### A table of electron affinity, surface energy and minimum direct gap for films with (010) faces that contain sulfur

Here we look at 9 films with (010) faces that contain sulfur. For each one, the table gives the electron affinity, surface energy and minimum direct gap, calculated with PBEsol using Quantum ESPRESSO.

```
crystal       crystal structure    film  electron affinity (eV)  surface energy (J/m²)  minimum direct gap (eV)
PdSeS(010)           P2_12_12_1   5.8 Å                    4.65                  0.421                     0.86
ZnSiS3(010)                  Cc  22.2 Å                    4.30                  0.514                     2.04
GaCuSeS(010)                 Cc   7.7 Å                    3.98                  0.459                     1.28
Ag2GeS3(010)             Cmc2_1   3.5 Å                    3.89                  0.270                     1.46
Zn2SeS(010)                  Cm   9.7 Å                    3.66                  0.402                     2.21
Zn4SeS3(010)                 Cm   7.7 Å                    3.55                  0.427                     2.54
BaCSNCl(010)             P2_1/m   4.6 Å                    2.34                  0.208                     4.15
KHS(010)                 P2_1/m   4.9 Å                    1.83                  0.223                     3.23
Rb2S(010)                  Pnma   7.6 Å                    1.41                  0.273                     1.47
```

Among these crystals, the electron affinity is largest for PdSeS(010), where it reaches 4.65 eV. It is smallest for Rb2S(010), at 1.41 eV. There is a tendency in the table: where the electron affinity is larger, the minimum direct gap is usually smaller. It is a tendency, not a strict law, so some crystals may not follow it. One exception is given by Zn4SeS3(010) and Rb2S(010), with values of electron affinity of 3.55 eV and 1.41 eV and values of minimum direct gap of 2.54 eV and 1.47 eV. Here the crystal with the larger electron affinity, Zn4SeS3(010), has the larger minimum direct gap. If we pick out the 4 crystals that contain selenium, their mean electron affinity comes to 3.96 eV. The others have a mean electron affinity of 2.75 eV.